Table of elastic constant C11, bulk modulus and Poisson's ratio, crystals that contain tin

Set: 11 crystals that contain tin. Quantities: elastic constant C11, bulk modulus and Poisson's ratio. Source: CHGNet 0.3.0 calculations in the chgnet package.

| crystal | structure | C11 (GPa) | bulk modulus (GPa) | Poisson's ratio |
|---|---|---|---|---|
| Pt3Sn | Cu3Au type | 249 | 231.4 | 0.4716 |
| MgSnO3 | cubic perovskite | 311 | 198.3 | 0.3805 |
| KLaSn2O6 | P4/mmm | 249 | 142.7 | 0.3059 |
| IrSn2 | fluorite | 128 | 110.9 | 0.4785 |
| SnSO | P2_13 | 151 | 105.6 | 0.3488 |
| ZnSnN2 | P3m1 | 155 | 98.3 | 0.3704 |
| WSn3Pb3O12 | R3 | 148 | 93.1 | 0.3145 |
| ZnSnP2 | I-42d | 75 | 61.3 | 0.4104 |
| CsSnF3 | cubic perovskite | 59 | 29.1 | 0.3306 |
| Cs2SnF6 | P-3m1 | 31 | 19.8 | 0.3376 |
| Rb2SnF6 | P-3m1 | 34 | 18.7 | 0.3059 |

- Of all entries, Pt3Sn shows the highest bulk modulus, 231.4 GPa. At the other end is Rb2SnF6, with 18.7 GPa.
- A higher elastic constant C11 usually goes with a higher bulk modulus in this table.
- Compare ZnSnN2 and IrSn2. ZnSnN2 has the higher elastic constant C11, 155 GPa against 128 GPa. Its bulk modulus, 98.3 GPa, is still lower than the 110.9 GPa of IrSn2.
- The 3 crystals that contain fluorine have a mean bulk modulus of 22.5 GPa. The rest average 130.2 GPa.